### Table of point defects in crystals that contain aluminium with maximum gap near the Fermi level and distance to the site's neighbours

What follows is a table of 14 point defects in crystals that contain aluminium. The maximum gap near the Fermi level and distance to the site's neighbours in it were calculated at the PBE level with VASP.

```json
[
  {"crystal": "MgAlGaO4", "crystal structure": "R3m", "defect": "6.25% N", "max. gap near the Fermi level (eV)": 1.920, "mean distance to neighbours (Å)": 2.0102},
  {"crystal": "Al2B3As5", "crystal structure": "C2", "defect": "16.7% Ge", "max. gap near the Fermi level (eV)": 0.769, "mean distance to neighbours (Å)": 2.4834},
  {"crystal": "Al3GaS6", "crystal structure": "R3", "defect": "16.7% P", "max. gap near the Fermi level (eV)": 1.032, "mean distance to neighbours (Å)": 2.5393},
  {"crystal": "Al5GaN6", "crystal structure": "Cm", "defect": "16.7% O", "max. gap near the Fermi level (eV)": 2.438, "mean distance to neighbours (Å)": 1.9939},
  {"crystal": "AlN", "crystal structure": "rock salt", "defect": "12.5% C", "max. gap near the Fermi level (eV)": 3.511, "mean distance to neighbours (Å)": 2.0505},
  {"crystal": "Al2HgS4", "crystal structure": "spinel", "defect": "25% Co", "max. gap near the Fermi level (eV)": 0.637, "mean distance to neighbours (Å)": 2.3313},
  {"crystal": "ScAl2InO6", "crystal structure": "R3", "defect": "Mo-doped, cell of 40 atoms", "max. gap near the Fermi level (eV)": 2.644, "mean distance to neighbours (Å)": 2.1282},
  {"crystal": "Al3Ga2As3P2", "crystal structure": "Cm", "defect": "25% S", "max. gap near the Fermi level (eV)": 1.024, "mean distance to neighbours (Å)": 2.4765},
  {"crystal": "Al2AsP", "crystal structure": "P-4m2", "defect": "Sn-doped, cell of 32 atoms", "max. gap near the Fermi level (eV)": 0.662, "mean distance to neighbours (Å)": 2.6108},
  {"crystal": "GaAlN2", "crystal structure": "P3m1", "defect": "8.33% Zn", "max. gap near the Fermi level (eV)": 2.372, "mean distance to neighbours (Å)": 2.0217},
  {"crystal": "Al2GaAs2P", "crystal structure": "I-4m2", "defect": "10% Se", "max. gap near the Fermi level (eV)": 1.297, "mean distance to neighbours (Å)": 2.5726},
  {"crystal": "ScAl2Ga3N6", "crystal structure": "P3m1", "defect": "16.7% Sn", "max. gap near the Fermi level (eV)": 1.857, "mean distance to neighbours (Å)": 2.1465},
  {"crystal": "AlGa2N3", "crystal structure": "Cm", "defect": "16.7% C", "max. gap near the Fermi level (eV)": 1.373, "mean distance to neighbours (Å)": 2.0102},
  {"crystal": "Al7As5P2", "crystal structure": "R3m", "defect": "Sn-doped, cell of 42 atoms", "max. gap near the Fermi level (eV)": 1.106, "mean distance to neighbours (Å)": 2.6603}
]
```

- The largest distance to the site's neighbours in the table belongs to Sn-doped Al7As5P2 (2.6603 Å). The smallest belongs to Al5GaN6 with 16.7% O (1.9939 Å).
- There is a general tendency for the distance to the site's neighbours to be smaller when the maximum gap near the Fermi level is larger, but it is a tendency, not a strict rule.
- Sn-doped Al7As5P2 and Al2HgS4 with 25% Co go against the trend. The maximum gap near the Fermi level is larger for Sn-doped Al7As5P2 (1.106 eV versus 0.637 eV), but the distance to the site's neighbours of Sn-doped Al7As5P2 (2.6603 Å) is larger than that of Al2HgS4 with 25% Co (2.3313 Å).
- Likewise, Mo-doped ScAl2InO6 does not follow the pattern when compared with AlGa2N3 with 16.7% C. Its maximum gap near the Fermi level is larger, at 2.644 eV against 1.373 eV, while its distance to the site's neighbours, at 2.1282 Å, is larger than that of AlGa2N3 with 16.7% C, which is 2.0102 Å.